## Comparing electron affinity and effective hole mass in single layers

Here we have 13 single layers, and for each one the table lists the electron affinity and effective hole mass, all calculated with r2SCAN in GPAW.

```
crystal       electron affinity (eV)  hole mass (mₑ)
Sn2TeSe                          3.5             0.1
SiAs                             3.7             0.4
W2MoTe4Se2                       3.8             0.5
W2MoTe2Se2S2                     3.8             0.5
GeP                              4.0             2.3
GaInSe2                          4.1             3.4
PbCl2                            4.1             1.8
VReTe4                           4.2             1.1
Sc2Te3                           4.7             0.2
Hf2Se3S                          4.9             0.2
ZrHf3Se8                         5.0             0.2
BaIn2Te4                         5.1             0.4
Zr3Se2S4                         5.2             0.3
```

Of all the crystals here, Zr3Se2S4 gives the largest electron affinity, 5.2 eV, and Sn2TeSe the smallest electron affinity, 3.5 eV. As for electron affinity and effective hole mass, I can't see a clear link between them in these numbers.